Silicon vacancies in crystals that contain nitrogen: maximum shift of a host atom and outward shift of the neighbours

The table lists the maximum shift of a host atom and outward shift of the neighbours of 11 silicon vacancies in crystals that contain nitrogen. All values were calculated with PBE in VASP.

```
crystal	crystal structure	defect	max. shift of a host atom (Å)	mean outward shift of neighbours (Å)
ZnSiN2	P3m1	Si vacancy, cell of 35 atoms	1.39	1.39
Hf3Si3N8	R3	Si vacancy, cell of 27 atoms	1.03	0.48
Mg2SiSnN4	I-4	Si vacancy, cell of 31 atoms	0.38	0.37
Si3N4	Fd-3m	Si vacancy (4-fold site), cell of 27 atoms	0.33	0.32
MgZnSi2N4	Pc	Si vacancy (site 2 of 2), cell of 31 atoms	0.28	0.24
Si4SN4O	Cm	Si vacancy (4-fold site), cell of 29 atoms	0.38	0.15
Si2GeSn3N8	Pm	Si vacancy (site 2 of 2), cell of 27 atoms	0.33	0.14
Si2N2O	Cmc2_1	Si vacancy, cell of 29 atoms	0.31	0.13
SiGeN2O	Cm	Si vacancy, cell of 29 atoms	0.38	0.13
Si3Ge3N8	P-6	Si vacancy, cell of 27 atoms	0.25	0.12
Si2GeN4	P2_1/m	Si vacancy (site 2 of 2), cell of 27 atoms	0.16	0.11
```

In most cases a larger outward shift of the neighbours goes with a larger maximum shift of a host atom. This is a tendency, not a law. Not every pair fits. For the Si vacancy in MgZnSi2N4 the outward shift of the neighbours is 0.24 Å and the maximum shift of a host atom is 0.28 Å. For the Si vacancy in SiGeN2O they are 0.13 Å and 0.38 Å. The maximum shift of a host atom of the Si vacancy in MgZnSi2N4 is smaller, although its outward shift of the neighbours is larger. The Si vacancy in Si3N4 and the Si vacancy in Si4SN4O form a further exception. With 0.32 Å, the Si vacancy in Si3N4 has a larger outward shift of the neighbours than the Si vacancy in Si4SN4O with 0.15 Å. But the maximum shift of a host atom of the Si vacancy in Si3N4 is smaller: 0.33 Å for the Si vacancy in Si3N4, 0.38 Å for the Si vacancy in Si4SN4O. The outward shift of the neighbours is largest for the Si vacancy in ZnSiN2, 1.39 Å, and smallest for the Si vacancy in Si2GeN4, 0.11 Å.